## Crystals that contain antimony: bulk modulus and estimated Vickers hardness

I calculated the bulk modulus and estimated Vickers hardness of 13 crystals that contain antimony with optB88-vdW in CP2K 2026.2, and the table below lists the results.

| crystal | bulk modulus (GPa) | estimated Vickers hardness (GPa) |
|---|---|---|
| AlGaSbP (Pmm2) | 60 | 5.63 |
| Al2SbAs (R3m) | 56 | 5.24 |
| Al3GaSb3P (R3m) | 54 | 4.99 |
| Al2Ga2Sb3P (Cmm2) | 52 | 4.86 |
| AlGa3Sb3P (R3m) | 50 | 4.74 |
| AlSb (zinc blende) | 48 | 4.57 |
| GaAlSb2 (P-4m2) | 46 | 4.41 |
| AlInSbAs (P3m1) | 48 | 3.81 |
| AlIn2Sb2P (I-4m2) | 46 | 3.70 |
| AlGaInSb3 (P3m1) | 42 | 3.59 |
| AlIn2Sb2As (I-4m2) | 44 | 3.44 |
| InBSb2 (R3m) | 48 | 3.29 |
| In2SbAs (R3m) | 41 | 2.98 |

There is a tendency for the estimated Vickers hardness to be higher in crystals whose bulk modulus is higher, but it does not hold for every pair. InBSb2 does not fit this: its bulk modulus is higher than that of GaAlSb2 (48 GPa against 46 GPa), yet its estimated Vickers hardness is lower (3.29 GPa against 4.41 GPa). The estimated Vickers hardness ranges from 2.98 GPa for In2SbAs to 5.63 GPa for AlGaSbP.